# Computed mean nearest-neighbour distance, density of states near the Fermi level and surface energy in films that contain scandium

This table holds the mean nearest-neighbour distance, density of states near the Fermi level and surface energy of 12 films that contain scandium. All values were computed in the unnamed code at the r2SCAN level.

\begin{tabular}{lrrrrr}
\hline
crystal & crystal structure & film & mean nearest-neighbour distance (Å) & DOS within 0.2 eV of the Fermi level (states/eV per atom) & surface energy (J/m²) \\
\hline
Sc5GeTe4(100) & I4/m & 13.7 Å & 2.76 & 0.674 & 0.830 \\
Sc2Pt3Si2(010) & Pbam & 4.3 Å & 2.52 & 0.591 & 1.877 \\
Sc2CN(110) & P4/mmm & 11.5 Å & 2.25 & 0.494 & 1.379 \\
ScHfCu2(110) & P4/mmm & 4.5 Å & 2.57 & 1.131 & 1.619 \\
Mg2Sc6O(111) & Fm-3m & 20.8 Å & 2.44 & 0.950 & 1.264 \\
La3ScGe3(11-20) & P-6m2 & 11.7 Å & 2.88 & 0.475 & 1.021 \\
Sc5NiAg4(110) & P4/mmm & 6.9 Å & 2.79 & 0.934 & 1.240 \\
Sc2BiP(11-20) & P6\_3/mmc & 9.4 Å & 2.67 & 0.533 & 1.178 \\
ScCu2N2Cl(11-20) & P-6m2 & 6.3 Å & 2.00 & 0.736 & 0.594 \\
YScPb(100) & I4/mmm & 4.5 Å & 3.04 & 1.491 & 1.174 \\
Sc3AlCu2(101) & P4/mmm & 9.2 Å & 2.74 & 1.021 & 1.741 \\
Sc2AlSi2(100) & P4/mbm & 16.4 Å & 2.55 & 0.431 & 1.538 \\
\hline
\end{tabular}

The highest density of states near the Fermi level in the set belongs to YScPb(100) at 1.491 states/eV per atom, the lowest to Sc2AlSi2(100) at 0.431 states/eV per atom. There is no clear connection here between the density of states near the Fermi level and the mean nearest-neighbour distance.